I calculated the minimum direct gap, electron affinity and ionisation energy of 6 sheets that contain chlorine with PBE, using CP2K, and collected the results in the table below. All structures come from an earlier relaxation with PBEsol, and I used them as they were.

| crystal | minimum direct gap (eV) | electron affinity (eV) | ionisation energy (eV) |
|---|---|---|---|
| InCl3 | 4.00 | 4.20 | 8.2 |
| BiCl3 | 3.42 | 4.44 | 7.8 |
| NaNbCl6 | 2.33 | 5.39 | 7.7 |
| AsCl3 | 3.21 | 4.34 | 7.3 |
| SbCl3 | 2.85 | 4.47 | 7.3 |
| NbSeSCl2 | 1.46 | 3.75 | 5.2 |

The minimum direct gap is largest for InCl3, at 4.00 eV, and smallest for NbSeSCl2, at 1.46 eV. As a rule, the ionisation energy is higher where the minimum direct gap is larger, though not in every case. AsCl3 has a larger minimum direct gap than NaNbCl6 (3.21 eV against 2.33 eV), yet its ionisation energy is lower (7.3 eV against 7.7 eV).